Unnamed-code calculations at the PBE level gave the elastic constant C11, elastic constant C44, minimum direct gap and Poisson's ratio of 8 crystals that contain thallium shown in the table.

```
crystal   structure  C11 (GPa)  C44 (GPa)  minimum direct gap (eV)  Poisson's ratio
TlBiTe2        R-3m         57         23                     0.46             0.25
TlSbO3          R-3        112          2                     2.55             0.26
ZnAlTlO4        R3m        207         50                     0.90             0.35
ScZnTlO4        R3m        203         42                     1.02             0.35
ZnGaTlO4        R3m        195         48                     0.35             0.35
RbTlSnF6       P3m1         36          4                     5.00             0.36
YTlO3           R32        200         34                     1.28             0.36
KTlSnF6        P3m1         40          3                     4.80             0.37
```

The largest minimum direct gap in the table is that of RbTlSnF6, 5.00 eV, and the smallest is that of ZnGaTlO4, 0.35 eV. The elastic constant C44 and the minimum direct gap tend to change in opposite directions: crystals with a higher elastic constant C44 mostly have a smaller minimum direct gap.

The trend is broken by ScZnTlO4 and TlBiTe2. With 42 GPa, ScZnTlO4 has a higher elastic constant C44 than TlBiTe2 with 23 GPa, but the minimum direct gap of ScZnTlO4 (1.02 eV) is larger than that of TlBiTe2 (0.46 eV). RbTlSnF6 and TlSbO3 also deviate from the trend: RbTlSnF6 has the higher elastic constant C44 (4 GPa against 2 GPa), but its minimum direct gap is larger (5.00 eV against 2.55 eV). The 5 crystals that contain oxygen have a mean minimum direct gap of 1.22 eV. For the others, the mean is 3.42 eV.